Results for crystals that contain silicon: minimum direct gaps

For 16 crystals that contain silicon we compute the minimum direct gaps with G0W0@PBE in VASP. The table gives the values. We take the crystal structures as relaxed with r2SCAN and do not relax them again. The column for the mean atomic mass follows from each formula and needs no calculation.

| crystal | mean atomic mass (u) | minimum direct gap (eV) |
|---|---|---|
| SiSn (P-6m2) | 73.40 | 0.527 |
| CrSi2 (P6_422) | 36.06 | 0.700 |
| Si2Sn (I-4m2) | 58.29 | 0.751 |
| Si3Sn (P-4m2) | 50.74 | 0.942 |
| Si3P4 (P-43m) | 29.74 | 1.027 |
| MgSiN2 (P3m1) | 20.10 | 3.276 |
| SiGe2SnO8 (Imm2) | 35.00 | 3.969 |
| Hf2SiSnO8 (Imm2) | 52.65 | 4.264 |
| Mg2SiSnO6 (Cm) | 29.14 | 4.681 |
| HfSi2GeO8 (P-1) | 36.27 | 4.974 |
| SiC (wurtzite) | 20.05 | 4.983 |
| ZrSi2GeO8 (C2/m) | 29.00 | 5.003 |
| ZnCdSi2O6 (R3) | 33.00 | 5.122 |
| SiO2 (rutile) | 20.03 | 8.366 |
| SiO2 (Fd-3m) | 20.03 | 8.520 |
| SiO2 (C222_1) | 20.03 | 8.788 |

SiO2 (C222_1) has the largest minimum direct gap in the table (8.788 eV), and SiSn has the smallest minimum direct gap (0.527 eV). In most cases a higher mean atomic mass comes with a smaller minimum direct gap. HfSi2GeO8 departs from this tendency. Its mean atomic mass is higher than that of Si3P4 (36.27 u against 29.74 u), but its minimum direct gap is larger (4.974 eV against 1.027 eV). These calculations do not show whether all of these crystals can be made, and some of them exist only on paper.